**Point defects in crystals that contain carbon: change in volume per atom and distance to the site's neighbours**

All values in the following table come from GFN1-xTB calculations in tblite and give the change in volume per atom and distance to the site's neighbours of 7 point defects in crystals that contain carbon.

```json
[
  {"crystal": "C", "crystal structure": "P6_3/mmc", "defect": "6.25% N", "change in volume (%)": -1.2, "mean distance to neighbours (Å)": 1.404},
  {"crystal": "VC", "crystal structure": "rock salt", "defect": "25% Ti", "change in volume (%)": 0.9, "mean distance to neighbours (Å)": 2.069},
  {"crystal": "TiC", "crystal structure": "rock salt", "defect": "Si-doped, cell of 54 atoms", "change in volume (%)": 2.2, "mean distance to neighbours (Å)": 2.410},
  {"crystal": "Ti7C3N4", "crystal structure": "R3m", "defect": "25% S", "change in volume (%)": 9.0, "mean distance to neighbours (Å)": 2.519},
  {"crystal": "Si3Ge2C", "crystal structure": "P3m1", "defect": "B-doped, +2.25% biaxial strain in the (0001) plane, cell of 24 atoms", "change in volume (%)": 1.2, "mean distance to neighbours (Å)": 2.031},
  {"crystal": "Si3Ge5C4", "crystal structure": "Pm", "defect": "20% Ga", "change in volume (%)": 0.4, "mean distance to neighbours (Å)": 2.125},
  {"crystal": "Ti2CN", "crystal structure": "I4_1/amd", "defect": "O-doped, cell of 32 atoms", "change in volume (%)": 0.5, "mean distance to neighbours (Å)": 2.178}
]
```

The distance to the site's neighbours and the change in volume per atom broadly move together here, with a larger distance to the site's neighbours typically paired with a larger change in volume per atom. Si3Ge5C4 with 20% Ga and B-doped Si3Ge2C break the pattern: Si3Ge5C4 with 20% Ga has the larger distance to the site's neighbours of the two (2.125 Å versus 2.031 Å), and still its change in volume per atom (0.4 %) is smaller than that of B-doped Si3Ge2C (1.2 %). The change in volume per atom ranges from -1.2 % for C with 6.25% N up to 9.0 % for Ti7C3N4 with 25% S.